**Surface energy, work function, density of states near the Fermi level and mean nearest-neighbour distance across films that contain aluminium, computed values**

This report covers 12 films that contain aluminium. Their surface energy, work function, density of states near the Fermi level and mean nearest-neighbour distance were obtained from PBEsol calculations carried out with Quantum ESPRESSO 7.5.

```json
[
  {"crystal": "AlB2(11-20)", "crystal structure": "P6/mmm", "film": "4.5 Å", "surface energy (J/m²)": 2.46, "work function (eV)": 5.0, "DOS within 0.2 eV of the Fermi level (states/eV per atom)": 0.32, "mean nearest-neighbour distance (Å)": 1.908},
  {"crystal": "AlCo3(111)", "crystal structure": "Cu3Au type", "film": "8.1 Å", "surface energy (J/m²)": 2.05, "work function (eV)": 4.9, "DOS within 0.2 eV of the Fermi level (states/eV per atom)": 1.34, "mean nearest-neighbour distance (Å)": 2.415},
  {"crystal": "AlPd(110)", "crystal structure": "CsCl type", "film": "8.6 Å", "surface energy (J/m²)": 1.39, "work function (eV)": 4.8, "DOS within 0.2 eV of the Fermi level (states/eV per atom)": 0.40, "mean nearest-neighbour distance (Å)": 2.573},
  {"crystal": "Al4Cu5Ir(010)", "crystal structure": "C2/m", "film": "8.0 Å", "surface energy (J/m²)": 1.57, "work function (eV)": 4.8, "DOS within 0.2 eV of the Fermi level (states/eV per atom)": 0.44, "mean nearest-neighbour distance (Å)": 2.439},
  {"crystal": "AlAs(001)", "crystal structure": "rock salt", "film": "13.1 Å", "surface energy (J/m²)": 0.53, "work function (eV)": 4.8, "DOS within 0.2 eV of the Fermi level (states/eV per atom)": 0.41, "mean nearest-neighbour distance (Å)": 2.581},
  {"crystal": "BeAlB(110)", "crystal structure": "half-Heusler", "film": "5.2 Å", "surface energy (J/m²)": 2.01, "work function (eV)": 4.7, "DOS within 0.2 eV of the Fermi level (states/eV per atom)": 0.26, "mean nearest-neighbour distance (Å)": 2.092},
  {"crystal": "MgAlB4(100)", "crystal structure": "Immm", "film": "6.1 Å", "surface energy (J/m²)": 2.72, "work function (eV)": 4.7, "DOS within 0.2 eV of the Fermi level (states/eV per atom)": 0.29, "mean nearest-neighbour distance (Å)": 1.898},
  {"crystal": "AlCu(110)", "crystal structure": "P4/mmm", "film": "3.9 Å", "surface energy (J/m²)": 1.33, "work function (eV)": 4.5, "DOS within 0.2 eV of the Fermi level (states/eV per atom)": 0.39, "mean nearest-neighbour distance (Å)": 2.536},
  {"crystal": "Al2NiAg(11-20)", "crystal structure": "R-3m", "film": "4.2 Å", "surface energy (J/m²)": 1.54, "work function (eV)": 4.5, "DOS within 0.2 eV of the Fermi level (states/eV per atom)": 0.70, "mean nearest-neighbour distance (Å)": 2.510},
  {"crystal": "ZnAl4Cu(100)", "crystal structure": "I422", "film": "6.1 Å", "surface energy (J/m²)": 1.13, "work function (eV)": 4.4, "DOS within 0.2 eV of the Fermi level (states/eV per atom)": 0.26, "mean nearest-neighbour distance (Å)": 2.492},
  {"crystal": "Al2Cu3(001)", "crystal structure": "C2/m", "film": "12.7 Å", "surface energy (J/m²)": 1.68, "work function (eV)": 4.3, "DOS within 0.2 eV of the Fermi level (states/eV per atom)": 0.30, "mean nearest-neighbour distance (Å)": 2.482},
  {"crystal": "NbCrAlC(11-20)", "crystal structure": "P-6m2", "film": "4.5 Å", "surface energy (J/m²)": 2.71, "work function (eV)": 3.8, "DOS within 0.2 eV of the Fermi level (states/eV per atom)": 0.87, "mean nearest-neighbour distance (Å)": 2.140}
]
```

In the mean nearest-neighbour distance column the two ends are AlAs(001) and MgAlB4(100): AlAs(001) has the largest mean nearest-neighbour distance with 2.581 Å, and MgAlB4(100) the smallest mean nearest-neighbour distance with 1.898 Å. If you compare two crystals from the table, the one with the higher surface energy usually has the smaller mean nearest-neighbour distance. Compare AlPd(110) with ZnAl4Cu(100). Although AlPd(110) has a higher surface energy (1.39 J/m² versus 1.13 J/m²), its mean nearest-neighbour distance is larger (2.573 Å versus 2.492 Å).